# Calculated minimum direct gaps for crystals of three elements

This table covers minimum direct gaps for 14 crystals of three elements. The numbers come from calculations. They were run in Elk with PBE. A separate method was used for the structures. They were relaxed with LDA first. The mean atomic mass is known from the formula alone. The calculations do not produce it.

| crystal | mean atomic mass (u) | minimum direct gap (eV) |
|---|---|---|
| BaCa2Bi2 (P-3m1) | 127.1 | 1.4 |
| BaMg2Bi2 (P-3m1) | 120.8 | 0.7 |
| MgHgSe2 (P-4m2) | 95.7 | 0.7 |
| CuSbBr4 (P2/m) | 84.2 | 0.9 |
| BaSrO2 (R-3m) | 64.2 | 2.6 |
| PbTiO3 (cubic perovskite) | 60.6 | 1.6 |
| Zn4SeS3 (P3m1) | 54.6 | 1.8 |
| RbLaF4 (R-3m) | 50.1 | 6.6 |
| ScInN2 (P4/mmm) | 46.9 | 1.1 |
| TaAlO4 (P-4m2) | 45.3 | 3.2 |
| K4BrCl3 (Pmmm) | 42.8 | 4.9 |
| ZrTiO4 (P-4m2) | 33.8 | 2.5 |
| Na3ClO (Pm-3m) | 24.1 | 2.4 |
| KNaH2 (P4/mmm) | 16.0 | 2.7 |

- The minimum direct gap and the mean atomic mass tend to move in opposite directions. A larger minimum direct gap usually comes with a lower mean atomic mass.
- RbLaF4 and Na3ClO break this trend. RbLaF4 has the larger minimum direct gap of the two, 6.6 eV against 2.4 eV. Yet its mean atomic mass is higher: 50.1 u against 24.1 u.
- BaSrO2 and ScInN2 likewise go against the tendency. The minimum direct gap of BaSrO2 is 2.6 eV, and that of ScInN2 is 1.1 eV. The larger minimum direct gap belongs to BaSrO2. Even so, BaSrO2 has the higher mean atomic mass. Its value is 64.2 u, compared with 46.9 u for ScInN2.